Below are calculated Young's moduli for 12 crystals of 5 elements. The calculations used PET-OMat-S and ran in UPET 0.3.1. The mean atomic mass is simply worked out from the chemical formula, not from the calculations.

| crystal | structure | mean atomic mass (u) | Young's modulus (GPa) |
|---|---|---|---|
| Ca2Mg2As2IBr | Pmm2 | 61 | 16.6 |
| Y3ZnTlAs3P | R3m | 88 | 25.5 |
| Li2AlGaTe2Se2 | P1 | 65 | 39.3 |
| CdCuAgSnSe4 | I-4 | 90 | 43.0 |
| TiZnCu2Se2S2 | Aem2 | 58 | 45.8 |
| Y4Mg2Ni2CuAg | Amm2 | 69 | 60.2 |
| La4MnFeCo2Si4 | I-42m | 75 | 75.8 |
| La2Zn3Ni3PdGe3 | P3m1 | 81 | 104.6 |
| K2Li8NbVO10 | P1 | 20 | 104.9 |
| CoNi6PdSi4Ge4 | Cm | 58 | 156.0 |
| Zr4Pd3PtSiGe3 | Pm | 94 | 192.6 |
| NbCrW2AsP | Pm | 103 | 275.9 |

Does the Young's modulus follow the mean atomic mass here? Not in any clear way. At the top for Young's modulus stands NbCrW2AsP, with 275.9 GPa. At the bottom stands Ca2Mg2As2IBr, with 16.6 GPa. The 3 crystals that contain germanium have a mean Young's modulus of 151.1 GPa. The others average 76.3 GPa.